## Calculated density and volume per atom of crystals of three elements

For 13 crystals of three elements, I calculated the density and volume per atom with PBE in SIESTA. The results are in the table below. I should add that the mean atomic mass comes from the formula, not from the calculations.

```
crystal	structure	mean atomic mass (u)	density (g/cm³)	volume per atom (Å³)
TaW2Mo	Cmm2	161.15	16.16	16.56
Ni6Bi5Sb	R32	126.57	10.69	19.67
TaVC2	R-3m	63.98	10.41	10.21
CdHg5Te6	Pm	156.75	6.96	37.38
NaTaO3	R3c	50.39	6.85	12.22
In3As2N	Immm	84.72	6.82	20.62
YNi2Si2	I4/mmm	52.49	5.77	15.10
TiGeN2	R-3m	37.13	5.47	11.28
Co3NiSi8	Cmmm	38.35	4.89	13.01
Co3NiSi8	Pm-3m	38.35	4.88	13.04
Zn4SeS3	R3m	54.58	4.24	21.36
TiNbS4	Cmmm	44.84	3.69	20.18
Mg3AsP	Cmme	35.76	2.54	23.35
```

Crystals with a higher density tend, on the whole, to have a higher mean atomic mass as well. This does not hold for TiGeN2 and Zn4SeS3. The density of TiGeN2 is higher, at 5.47 g/cm³ against 4.24 g/cm³, but its mean atomic mass is lower, at 37.13 u against 54.58 u. The explanation for Zn4SeS3 being less dense than TiGeN2, despite its heavier atoms, is the volume per atom: 21.36 Å³ for Zn4SeS3 and 11.28 Å³ for TiGeN2.